# Work function and density of states near the Fermi level of sheets that contain selenium

Calculations with LDA, run in SIESTA 5.4.2, provide the work function and density of states near the Fermi level of the 14 sheets that contain selenium in the table below. We use crystal structures that PBE+D3(BJ) relaxed beforehand.

```
crystal                           form  work function (eV)  DOS within 0.2 eV of the Fermi level (states/eV per atom)
HfSnSe4                       2 layers               6.162                                                      0.250
ZrSnSe4                       2 layers               6.126                                                      0.245
NbSeS       parallel, Se over a hollow               6.085                                                      0.911
TaWSe2S2                  single layer               5.954                                                      0.579
TiSnSe4                       2 layers               5.931                                                      0.233
NbWSe3S                       2 layers               5.920                                                      0.629
VSnSe4                    single layer               5.727                                                      0.492
Zr2HfVSe8                     2 layers               5.686                                                      0.429
TaWSe4                    single layer               5.663                                                      0.555
Ta2SnSe6                      2 layers               5.589                                                      0.323
Ta2PdSe3S3                single layer               5.512                                                      0.148
ZrHfTaSe6                 single layer               5.283                                                      0.331
NiSe                          2 layers               5.093                                                      1.246
ReMoSe4                   single layer               4.742                                                      0.413
```

The smallest work function belongs to ReMoSe4 (4.742 eV), the largest work function to HfSnSe4 (6.162 eV). The data give no clear link between the work function and the density of states near the Fermi level. Crystals that contain tin, 5 in this table, reach a mean work function of 5.907 eV, while the others average 5.549 eV.